Table of computed change in volume per atom and distance to the site's neighbours for point defects in crystals that contain indium

The table lists the change in volume per atom and distance to the site's neighbours of 11 point defects in crystals that contain indium. We calculate all values with revTPSS in VASP 6.6.1.

<table>
<tr><th>crystal</th><th>crystal structure</th><th>defect</th><th>change in volume (%)</th><th>mean distance to neighbours (Å)</th></tr>
<tr><td>Zr2InC</td><td>P6_3/mmc</td><td>25% Al</td><td>-1.31</td><td>3.1870</td></tr>
<tr><td>GaInTe2</td><td>R-3m</td><td>Hg-doped, cell of 28 atoms</td><td>0.81</td><td>3.0473</td></tr>
<tr><td>In2SeS2</td><td>Cc</td><td>25% Br</td><td>7.40</td><td>2.9932</td></tr>
<tr><td>GaInSbAs</td><td>P3m1</td><td>Pb-doped, cell of 32 atoms</td><td>1.19</td><td>2.8521</td></tr>
<tr><td>PaInRu2</td><td>I4/mmm</td><td>25% Sn, −0.8% biaxial strain in the (001) plane</td><td>1.21</td><td>2.8373</td></tr>
<tr><td>In2Pt</td><td>antifluorite</td><td>25% Mg</td><td>-1.43</td><td>2.7469</td></tr>
<tr><td>AlGa3InSb5</td><td>R3m</td><td>Sn-doped, cell of 30 atoms</td><td>-0.55</td><td>2.7033</td></tr>
<tr><td>In6Ni5Ag</td><td>Pmmm</td><td>16.7% Cd</td><td>-0.06</td><td>2.6746</td></tr>
<tr><td>GaInSb2</td><td>R3m</td><td>14.3% Zn, −1.5% biaxial strain in the (0001) plane</td><td>-0.78</td><td>2.5999</td></tr>
<tr><td>Sc3In2N5</td><td>C2/m</td><td>Ca-doped, cell of 30 atoms</td><td>1.59</td><td>2.3860</td></tr>
<tr><td>Ti3InC</td><td>Pm-3m</td><td>16.7% Ta</td><td>1.03</td><td>2.1559</td></tr>
</table>

With 7.40 %, In2SeS2 with 25% Br reaches the largest change in volume per atom of the set. In2Pt with 25% Mg marks the other end with -1.43 %. No systematic connection between change in volume per atom and distance to the site's neighbours appears in these data.